The table lists the defect formation energy and maximum shift of a host atom of 19 lithium interstitials. All values were calculated with PBE in VASP 6.6.1.

```
crystal     crystal structure                             defect  defect formation energy (eV)  max. shift of a host atom (Å)
YSc5N6                   C2/m  Li interstitial, cell of 25 atoms                           2.6                           0.23
Sc4InN5                  C2/m  Li interstitial, cell of 31 atoms                           2.4                           0.29
Si3N4                    P31c  Li interstitial, cell of 29 atoms                           2.1                           0.11
Na5LiF6                 P-3m1  Li interstitial, cell of 37 atoms                           1.9                           1.25
YHSe                    P-6m2  Li interstitial, cell of 25 atoms                           0.9                           0.12
BaSrTi2O6                P4mm  Li interstitial, cell of 31 atoms                           0.9                           0.46
MgTe                 wurtzite  Li interstitial, cell of 37 atoms                           0.8                           0.08
Mg4CdS5                   R3m  Li interstitial, cell of 31 atoms                           0.6                           0.15
ZnSe              zinc blende  Li interstitial, cell of 33 atoms                           0.4                           0.07
ScN               zinc blende  Li interstitial, cell of 33 atoms                           0.4                           0.11
Ge3N4                    P31c  Li interstitial, cell of 29 atoms                           0.2                           0.21
Mg2ZnCdTe4               P3m1  Li interstitial, cell of 33 atoms                           0.2                           0.11
Ge                    diamond  Li interstitial, cell of 33 atoms                           0.1                           0.08
Ga2CoO4                spinel  Li interstitial, cell of 29 atoms                           0.1                           1.38
AlGaAsN                  P3m1  Li interstitial, cell of 33 atoms                           0.0                           0.16
SnTe                rock salt  Li interstitial, cell of 33 atoms                          -0.3                           0.27
Sn                    diamond  Li interstitial, cell of 33 atoms                          -0.3                           0.07
TiO2                     Pnma  Li interstitial, cell of 25 atoms                          -1.1                           0.34
AuAsO4                   C2/c  Li interstitial, cell of 37 atoms                          -2.4                           0.25
```

The defect formation energy ranges from -2.4 eV for the Li interstitial in AuAsO4 to 2.6 eV for the Li interstitial in YSc5N6. No clear link between the defect formation energy and the maximum shift of a host atom appears in this table.